The table below holds 7 films with (10-10) faces. Its columns give the ionisation energy, minimum direct gap and electron affinity. The values come from calculations with HSEsol in VASP. The crystal structures were relaxed beforehand with r2SCAN.

<table>
<tr><th>crystal</th><th>crystal structure</th><th>film</th><th>ionisation energy (eV)</th><th>minimum direct gap (eV)</th><th>electron affinity (eV)</th></tr>
<tr><td>MgZnSe2(10-10)</td><td>R-3m</td><td>5.5 Å</td><td>5.683</td><td>1.92</td><td>3.824</td></tr>
<tr><td>KSnAs(10-10)</td><td>P6_3mc</td><td>3.6 Å</td><td>4.627</td><td>1.30</td><td>3.519</td></tr>
<tr><td>LiGaPb2O6(10-10)</td><td>P-31m</td><td>14.0 Å</td><td>7.441</td><td>1.27</td><td>6.173</td></tr>
<tr><td>Al2Ga3SbAs3N3(10-10)</td><td>P31m</td><td>10.3 Å</td><td>5.060</td><td>1.15</td><td>3.908</td></tr>
<tr><td>Sn3N4(10-10)</td><td>P6_3/m</td><td>7.6 Å</td><td>6.537</td><td>0.87</td><td>6.092</td></tr>
<tr><td>InN(10-10)</td><td>wurtzite</td><td>12.2 Å</td><td>5.785</td><td>0.84</td><td>4.943</td></tr>
<tr><td>Na3P(10-10)</td><td>P6_3/mmc</td><td>4.3 Å</td><td>2.500</td><td>0.49</td><td>2.010</td></tr>
</table>

A higher ionisation energy usually means a larger electron affinity in this table. The link is a tendency, not an exact one. Compare MgZnSe2(10-10) with Al2Ga3SbAs3N3(10-10). The ionisation energy of MgZnSe2(10-10) is higher, 5.683 eV against 5.060 eV. But the electron affinity of MgZnSe2(10-10) is smaller, 3.824 eV against 3.908 eV. Of all crystals in the table, LiGaPb2O6(10-10) has the largest electron affinity, at 6.173 eV. The smallest electron affinity belongs to Na3P(10-10), at 2.010 eV.